Here we collect the mean nearest-neighbour distances of 7 crystals of space group P4/mmm that contain ruthenium. The values come from calculations with vdW-DF-cx, run in VASP. The formula alone gives the mean atomic mass. No calculation is needed for it.

```
crystal   mean atomic mass (u)  mean nearest-neighbour distance (Å)
TaNb2Ru3                111.66                                 2.70
In2Ru                   110.24                                 2.73
Ti2TaRu3                 96.65                                 2.66
TaAl2Ru3                 89.69                                 2.62
Ga2Ru                    80.17                                 2.53
AlGaRu2                  74.71                                 2.59
Al2NiRu                  53.43                                 2.54
```

There is a trend between the mean nearest-neighbour distance and the mean atomic mass. Crystals with a larger mean nearest-neighbour distance mostly show a higher mean atomic mass. In2Ru and TaNb2Ru3 go against this trend. In2Ru has the larger mean nearest-neighbour distance of the two, 2.73 Å against 2.70 Å. Yet its mean atomic mass is lower: 110.24 u against 111.66 u. In2Ru has the largest mean nearest-neighbour distance in the table, 2.73 Å. Ga2Ru has the smallest, 2.53 Å.